### Minimum direct gap, electron affinity and ionisation energy of films that contain oxygen: calculated values

Calculations were carried out with GPAW 26.7.0 at the HSE06@PBE level for 19 films that contain oxygen. The minimum direct gap, electron affinity and ionisation energy obtained are listed below. Prior to these calculations, the structures were relaxed with PBE.

| crystal | crystal structure | film | minimum direct gap (eV) | electron affinity (eV) | ionisation energy (eV) |
|---|---|---|---|---|---|
| Y2HfO5(001) | Cmcm | 5.4 Å | 4.2 | 1.27 | 5.3 |
| LaLuO3(11-20) | P3m1 | 3.8 Å | 4.6 | 1.36 | 5.8 |
| SnO2(100) | rutile | 14.5 Å | 2.7 | 6.68 | 9.4 |
| LiNbO3(10-11) | R-3 | 17.3 Å | 5.6 | 3.01 | 8.6 |
| Ba2HfO4(001) | I4/mmm | 13.6 Å | 4.2 | 0.83 | 4.9 |
| ZrO2(100) | P4_2/nmc | 9.1 Å | 4.9 | 1.51 | 6.2 |
| MgZnO2(100) | Pmn2_1 | 9.9 Å | 3.8 | 3.47 | 7.3 |
| Ba2SnO4(001) | I4/mmm | 6.7 Å | 3.7 | 1.24 | 4.8 |
| TaAlO4(110) | I4_1md | 4.6 Å | 5.7 | 3.62 | 9.3 |
| KBrO3(11-20) | R3m | 12.1 Å | 5.7 | 1.93 | 7.6 |
| GeSnO4(100) | Cmmm | 6.5 Å | 2.5 | 7.01 | 9.5 |
| CsLiTeO4(100) | I-4 | 6.0 Å | 4.9 | 2.74 | 7.7 |
| HfO2(010) | Pca2_1 | 5.1 Å | 5.3 | 3.22 | 8.4 |
| MgBeO2(11-20) | P3m1 | 4.5 Å | 4.9 | 1.93 | 6.8 |
| Y2O3(11-20) | P-3m1 | 11.0 Å | 4.3 | 1.31 | 5.5 |
| CaO(110) | rock salt | 6.8 Å | 3.7 | 1.30 | 5.0 |
| Lu2Si3N4O3(100) | P-42_1m | 11.4 Å | 2.7 | 2.89 | 5.6 |
| ZrSiO4(110) | F-43m | 11.7 Å | 2.9 | 3.94 | 6.8 |
| Mg2ZnO3(001) | Immm | 4.5 Å | 2.0 | 3.28 | 5.3 |

Among the crystals listed, the electron affinity is largest for GeSnO4(100), at 7.01 eV, and smallest for Ba2HfO4(001), at 0.83 eV. A larger electron affinity is, in most cases, accompanied by a higher ionisation energy.

A departure from this tendency is seen for Mg2ZnO3(001) and KBrO3(11-20). Although the electron affinity of Mg2ZnO3(001) (3.28 eV) is larger than that of KBrO3(11-20) (1.93 eV), its ionisation energy is lower, at 5.3 eV against 7.6 eV. A further exception is observed for ZrSiO4(110) and LiNbO3(10-11): the electron affinity of ZrSiO4(110) is larger (3.94 eV against 3.01 eV), but its ionisation energy is lower than that of LiNbO3(10-11) (6.8 eV against 8.6 eV). A mean electron affinity of 4.98 eV is obtained for the 3 crystals that contain tin, compared with 2.35 eV for the rest. Although HfO2(010) and Mg2ZnO3(001) have almost equal electron affinities (3.22 eV and 3.28 eV), a clear difference in the ionisation energy is found, with 8.4 eV against 5.3 eV.